# Films that contain selenium compared by mean nearest-neighbour distance, surface energy and band gap

Using the unnamed code at the PBE level, we have calculated the mean nearest-neighbour distance, surface energy and band gap of 13 films that contain selenium, and the table below sets them side by side.

| crystal | crystal structure | film | mean nearest-neighbour distance (Å) | surface energy (J/m²) | band gap (eV) |
|---|---|---|---|---|---|
| CdHgTeSe(11-20) | P3m1 | 4.6 Å | 2.6487 | 0.09 | 1.7 |
| CoAuSe2C2(010) | Pc | 16.9 Å | 1.9646 | 0.13 | 0.0 |
| HgSe(110) | zinc blende | 11.1 Å | 2.6570 | 0.14 | 0.3 |
| Cd3Hg2Se2S3(11-20) | R3m | 4.3 Å | 2.5131 | 0.18 | 1.6 |
| Li3PSe2S2(100) | P-42_1m | 6.2 Å | 2.2427 | 0.19 | 2.4 |
| K4ZnSeC(11-20) | R3m | 11.1 Å | 2.5949 | 0.24 | 0.0 |
| SnSeS(110) | Imma | 8.1 Å | 2.5862 | 0.24 | 0.7 |
| Pb4SeS3(11-20) | R-3m | 8.6 Å | 2.7738 | 0.24 | 1.3 |
| InAgSe2(110) | I-42d | 8.8 Å | 2.5898 | 0.27 | 1.0 |
| Pb6Te2SeS3(100) | C2/m | 19.8 Å | 2.9365 | 0.31 | 0.5 |
| Cd5SeS4(11-20) | R3m | 6.3 Å | 2.5196 | 0.35 | 1.7 |
| PdSe2(111) | Pa-3 | 3.7 Å | 2.4297 | 0.43 | 0.0 |
| Pt3Te4Se2(010) | Cm | 6.0 Å | 2.5639 | 0.65 | 0.0 |

The mean nearest-neighbour distance is largest for Pb6Te2SeS3(100), where it reaches 2.9365 Å, and smallest for CoAuSe2C2(010), where it comes to 1.9646 Å. For these crystals, knowing the band gap tells us little about the mean nearest-neighbour distance, since the two are not clearly related here.